Calculated elastic constant C44 and formation energy across crystals that contain nickel

The table below lists the elastic constant C44 and formation energy of 13 crystals that contain nickel, all calculated with PET-OMat-S in UPET 0.3.1.

```
crystal         structure  C44 (GPa)  formation energy (eV/atom)
NiRhRu               I4mm     166.78                      0.0720
AlNiRhRu            F-43m     140.70                     -0.3232
NiWP2               P-3m1     133.97                     -0.3941
Al5NiRh4             P4/m     107.57                     -0.9780
Al6NiPtRh4         P4/mmm     101.27                     -0.9731
CoNiPt2             I-4m2     100.19                     -0.0703
MnFe2CoNi12          R-3m      80.05                     -0.0693
Ni2Pt2Si3Ge          P4mm      68.90                     -0.3903
NaNi2         cubic Laves      53.20                      0.2438
Al2Ni        antifluorite      38.02                     -0.4418
In2CoNiBi2            R3m      34.34                      0.0575
Ni2RuGe6            P-3m1      30.16                     -0.1413
Ni5Te8              P-3m1      27.32                     -0.2212
```

In this table, formation energy and elastic constant C44 show no clear relation to each other. Splitting the table, the 4 entries that contain aluminium come out at a mean formation energy of -0.6790 eV/atom, compared with -0.1015 eV/atom for the remainder. The highest formation energy in the table belongs to NaNi2 (0.2438 eV/atom). The lowest formation energy belongs to Al5NiRh4 (-0.9780 eV/atom). NiWP2 and Ni2Pt2Si3Ge have nearly the same formation energy (-0.3941 eV/atom and -0.3903 eV/atom), but their elastic constant C44 differs clearly: 133.97 GPa against 68.90 GPa.